The elastic constant C12, Poisson's ratio and Debye temperature shown here for 10 crystals of space group P-3m1 come from MACE-MPA-0 calculations run in MACE 0.3.16.

| crystal | C12 (GPa) | Poisson's ratio | elastic Debye temperature (K) |
|---|---|---|---|
| WMoN2 | 349 | 0.29 | 641 |
| VWN2 | 310 | 0.31 | 591 |
| TaNbC | 165 | 0.32 | 421 |
| FeNi4Pd | 142 | 0.32 | 427 |
| NaLiFe4O6 | 117 | 0.34 | 481 |
| BaSr2Ti3O9 | 104 | 0.25 | 638 |
| Ba3Ru2SnO9 | 94 | 0.30 | 420 |
| GaCu2BiO4 | 82 | 0.40 | 247 |
| Ba3Nb2PbO9 | 63 | 0.29 | 347 |
| Sn6SeS5 | 37 | 0.34 | 226 |

On the whole, a higher elastic constant C12 goes along with a higher Debye temperature in this table. TaNbC doesn't follow this tendency: its elastic constant C12 is higher than that of BaSr2Ti3O9 (165 GPa against 104 GPa), yet its Debye temperature is lower (421 K against 638 K).

Among these, WMoN2 has the highest elastic constant C12 (349 GPa) and Sn6SeS5 has the lowest elastic constant C12 (37 GPa). For the 5 crystals that contain oxygen, the mean elastic constant C12 comes to 92 GPa. The remaining crystals average 201 GPa.